# Calculated density and volume per atom of crystals that contain tellurium

Calculations with r2SCAN in VASP 6.6.1 provide the density and volume per atom of the 15 crystals that contain tellurium gathered in the table below. The column of mean atomic masses is derived from the formulae and does not depend on the calculations.

```
crystal             density (g/cm³)  mean atomic mass (u)  volume per atom (Å³)
SnTe (zinc blende)              4.4                   123                  46.0
PbTe (wurtzite)                 6.5                   167                  43.0
Cs2KVTe6 (Fm-3m)                4.5                   112                  41.7
SnTe (P6_3/mmc)                 5.1                   123                  40.4
SnTe (rock salt)                6.3                   123                  32.3
NbTe (Imm2)                     5.7                   110                  32.2
CdTe (P6/mmm)                   6.3                   120                  31.6
BeTe (P6_3/mmc)                 4.0                    68                  28.6
CdTe (NiAs type)                7.0                   120                  28.5
BeTe (Cmmm)                     4.1                    68                  27.6
NaScTe2 (P4/mmm)                4.9                    81                  27.4
HgTe (P4/mmm)                  10.0                   164                  27.4
PtTe (zinc blende)             10.0                   161                  26.7
OsTe (zinc blende)             10.5                   159                  25.2
TiTe (NiAs type)                6.8                    88                  21.6
```

A tendency can be seen between the two properties, in that a higher density usually comes with a higher mean atomic mass. Compare TiTe and SnTe (zinc blende). Although the density of TiTe is higher (6.8 g/cm³ against 4.4 g/cm³), its mean atomic mass (88 u) is lower than the 123 u of SnTe (zinc blende). Density is the ratio of mean atomic mass to volume per atom, and in the comparison of SnTe (zinc blende) with TiTe the denominator decides the matter. Each atom of SnTe (zinc blende) occupies 46.0 Å³, against 21.6 Å³ in TiTe, which more than offsets the greater mass of the atoms of SnTe (zinc blende). Of the crystals listed, OsTe has the highest density, 10.5 g/cm³, and BeTe (P6_3/mmc) the lowest, at 4.0 g/cm³.